This table lists density, lattice parameter a and formation energy for 6 crystals with the Heusler structure. All values were calculated with r2SCAN+D3(BJ) in GPAW 26.7.0.

| crystal | density (g/cm³) | a (Å) | formation energy (eV/atom) |
|---|---|---|---|
| Li2CuAs | 4.9 | 5.91 | -0.38 |
| Li2TlSb | 6.7 | 6.97 | -0.49 |
| Li2AuAs | 8.1 | 6.16 | -0.53 |
| KLi2Sb | 3.2 | 7.11 | -0.66 |
| NaLi2Sb | 3.5 | 6.73 | -0.73 |
| NaLi2As | 2.9 | 6.33 | -0.75 |

The density ranges from 2.9 g/cm³ for NaLi2As to 8.1 g/cm³ for Li2AuAs. Where the density is higher, the formation energy is usually higher too. Li2AuAs and Li2CuAs are one exception to this. The density of Li2AuAs is higher (8.1 g/cm³ against 4.9 g/cm³). Its formation energy is lower (-0.53 eV/atom against -0.38 eV/atom).